Below are the distance to the site's neighbours and maximum gap near the Fermi level of 15 point defects in crystals that contain sulfur. All values were calculated with r2SCAN using the unnamed plane-wave code.

| crystal | crystal structure | defect | mean distance to neighbours (Å) | max. gap near the Fermi level (eV) |
|---|---|---|---|---|
| Cu2ZnSnS4 | I-42m | Pb-doped, cell of 32 atoms | 2.758 | 0.228 |
| CdHgTeS | P-4m2 | Cl-doped, cell of 32 atoms | 2.976 | 0.242 |
| Zr3Hf2S10 | – | 10% As, sheet | 2.722 | 0.293 |
| HgS | zinc blende | 6.25% Pb | 2.810 | 0.448 |
| Zn7TeSe2S4 | R3m | Ga-doped, cell of 42 atoms | 2.558 | 0.462 |
| Ag4SO | P-43m | F-doped, cell of 24 atoms | 2.228 | 0.556 |
| ZnCdHgS3 | Cm | As-doped, cell of 36 atoms | 2.560 | 0.855 |
| Cd4Te3S | Pmm2 | Ga-doped, cell of 32 atoms | 2.744 | 0.874 |
| K2MnS2 | Ibam | 25% As | 2.484 | 1.058 |
| SnS2 | Fd-3m | Se-doped, cell of 24 atoms | 2.546 | 1.214 |
| MgZnCd2S4 | P3m1 | Mn-doped, cell of 32 atoms | 2.459 | 1.907 |
| LiScS2 | R-3m | O-doped, cell of 52 atoms | 2.596 | 1.966 |
| MgZn2CdS4 | P3m1 | Ga-doped, cell of 32 atoms | 2.430 | 2.113 |
| AlAgS2 | P3m1 | 5.56% Se | 2.490 | 2.225 |
| ZnS | wurtzite | B-doped, cell of 36 atoms | 2.005 | 2.659 |

On the whole, the maximum gap near the Fermi level goes down as the distance to the site's neighbours goes up, although some crystals may not fit the trend. The trend does not hold for O-doped LiScS2 compared with F-doped Ag4SO. With 2.596 Å against 2.228 Å, O-doped LiScS2 has the larger distance to the site's neighbours, but its maximum gap near the Fermi level of 1.966 eV is larger than that of F-doped Ag4SO, which is 0.556 eV. As-doped ZnCdHgS3 and O-doped LiScS2 have almost the same distance to the site's neighbours (2.560 Å and 2.596 Å), but their maximum gap near the Fermi level differs clearly, 0.855 eV against 1.966 eV. Splitting the table, we find a mean distance to the site's neighbours of 2.782 Å for the 3 crystals that contain mercury and 2.502 Å for the others. The distance to the site's neighbours ranges from 2.005 Å for B-doped ZnS up to 2.976 Å for Cl-doped CdHgTeS.